Calculated distance to the site's neighbours and substitution energy of antimony-doped crystals that contain germanium

The table lists the distance to the site's neighbours and substitution energy of 12 antimony-doped crystals that contain germanium, calculated with PET-MAD-S 1.6 in UPET 0.3.1.

| crystal | crystal structure | defect | mean distance to neighbours (Å) | substitution energy (eV) |
|---|---|---|---|---|
| Ge2Sn3 | Cm | Sb-doped, cell of 30 atoms | 3.16 | 0.0 |
| Ti4AlGeC2 | P-6m2 | Sb-doped, cell of 32 atoms | 2.95 | 0.4 |
| CuPdSi2Ge2 | R3m | Sb-doped, cell of 24 atoms | 2.87 | 0.3 |
| Pt2SiGe | Pm | Sb-doped, cell of 32 atoms | 2.80 | 0.7 |
| Ge3Sn | P3m1 | Sb-doped, cell of 36 atoms | 2.76 | 0.3 |
| NiPt5SiGe3 | Amm2 | Sb-doped, cell of 30 atoms | 2.66 | 0.6 |
| Si5Ge9 | R3m | Sb-doped, cell of 42 atoms | 2.62 | 0.8 |
| SiGe9 | R3m | Sb-doped, cell of 40 atoms | 2.61 | 0.7 |
| Si3Ge4Sn | Amm2 | Sb-doped, −2% biaxial strain in the (001) plane, cell of 32 atoms | 2.60 | 0.3 |
| Si3Ge | Cm | Sb-doped, cell of 24 atoms | 2.57 | 0.8 |
| GeO2 | P4_2/mnm | Sb-doped, cell of 24 atoms | 1.97 | 2.0 |
| Si3Ge3N8 | Pm | Sb-doped, cell of 28 atoms | 1.94 | 3.3 |

The distance to the site's neighbours ranges from 1.94 Å for Sb-doped Si3Ge3N8 to 3.16 Å for Sb-doped Ge2Sn3. On the whole, the distance to the site's neighbours falls as the substitution energy rises, though the trend admits exceptions. Sb-doped Pt2SiGe has a higher substitution energy than Sb-doped Si3Ge4Sn (0.7 eV against 0.3 eV), yet its distance to the site's neighbours is larger, at 2.80 Å against 2.60 Å. The defects are neutral, and their energies refer to atoms exchanged with the pure elements.